This table holds calculated distance to the site's neighbours, density of states near the Fermi level and substitution energy for 9 point defects in crystals that contain selenium. The method was rev-vdW-DF2, and the program VASP 6.6.1.

```
crystal     crystal structure                      defect  mean distance to neighbours (Å)  DOS within 0.4 eV of the Fermi level (states/eV per atom)  substitution energy (eV)
TiMoTe2Se2               P3m1  Br-doped, cell of 24 atoms                             2.65                                                       0.46                     -1.28
PtSnSe4                 P-3m1  Al-doped, cell of 24 atoms                             2.61                                                       0.21                     -1.17
PtSe2               CdI2 type  Al-doped, cell of 27 atoms                             2.54                                                       0.25                     -1.06
TaMoSe4                 P-6m2  Nb-doped, cell of 24 atoms                             2.60                                                       0.37                     -0.21
TiPtTe2Se2              P-3m1  Al-doped, cell of 24 atoms                             2.72                                                       0.57                      0.01
PtSeS                   P-3m1  In-doped, cell of 24 atoms                             2.66                                                       0.23                      0.05
TaWSe2S2                 P3m1  Cl-doped, cell of 24 atoms                             2.51                                                       0.41                      0.83
TaMoSe2S2               P-6m2  Fe-doped, cell of 24 atoms                             2.35                                                       0.28                      1.77
ZrHfTe2Se2              P-3m1  In-doped, cell of 24 atoms                             2.96                                                       0.29                      2.71
```

Within this set, the density of states near the Fermi level gives no clear indication of the distance to the site's neighbours. Among these crystals the distance to the site's neighbours is largest for In-doped ZrHfTe2Se2 (2.96 Å) and smallest for Fe-doped TaMoSe2S2 (2.35 Å). Energies are stated for neutral defects, where atoms are exchanged with the pure elements.